## Table of maximum zone-centre phonon frequency without LO shift, basal-plane product of resistivity and mean free path and minimum optical phonon frequency for crystals of space group P4/mmm

Listed below are 10 crystals of space group P4/mmm with their maximum zone-centre phonon frequency without LO shift, basal-plane product of resistivity and mean free path and minimum optical phonon frequency. These are calculated values, obtained with r2SCAN in VASP.

\begin{tabular}{lrrr}
\hline
crystal & max. phonon at Γ, no LO shift (cm⁻¹) & basal-plane product of resistivity and mean free path (×10⁻¹⁶ Ω m²) & min. optical phonon at Γ (cm⁻¹) \\
\hline
La2CuAu & 113.50 & 11.1 & 60 \\
La2CuAg & 113.86 & 11.3 & 63 \\
AgPd2Sn & 187.08 & 8.8 & 69 \\
In2Co & 230.55 & 9.0 & 80 \\
In2Rh & 209.69 & 9.2 & 84 \\
TiAl3 & 298.77 & 9.9 & 121 \\
TiNbRu2 & 303.96 & 9.8 & 143 \\
RhIr & 212.69 & 3.6 & 168 \\
TaNbC2 & 594.47 & 7.3 & 178 \\
TaAl & 311.36 & 16.0 & 226 \\
\hline
\end{tabular}

I see no clear relation between the minimum optical phonon frequency and the basal-plane product of resistivity and mean free path in this table.